Computed densities of states near the Fermi level for crystals of space group P-3m1

Using VASP 6.6.1, I obtained the densities of states near the Fermi level of 8 crystals of space group P-3m1 at the SCAN level. These calculated values are listed in the table. I took the crystal structures from earlier relaxations performed with PBE. The mean atomic mass follows from the formula and does not depend on the calculations.

```
crystal    mean atomic mass (u)  DOS within 0.2 eV of the Fermi level (states/eV per atom)
CoNi3Si2                     49                                                       0.53
ZrTiN2                       42                                                       0.38
ZrMoN2                       54                                                       0.30
Nb2BiPS4                     69                                                       0.28
Nb2BiAsS4                    75                                                       0.26
Ge2C                         52                                                       0.24
Nb2BiSbS4                    81                                                       0.22
Ge2Sn                        88                                                       0.15
```

Crystals with a higher density of states near the Fermi level tend to have a lower mean atomic mass, although the trend is not strict. I find a departure from this tendency in Nb2BiPS4 and Ge2C. The density of states near the Fermi level is 0.28 states/eV per atom for Nb2BiPS4 and 0.24 states/eV per atom for Ge2C, so it is higher for Nb2BiPS4, yet the mean atomic mass of Nb2BiPS4, 69 u, is higher than the 52 u of Ge2C. Along Nb2BiPS4 0.28 states/eV per atom, Nb2BiAsS4 0.26 states/eV per atom, Nb2BiSbS4 0.22 states/eV per atom, where one element descends its group, each step brings a drop in the density of states near the Fermi level.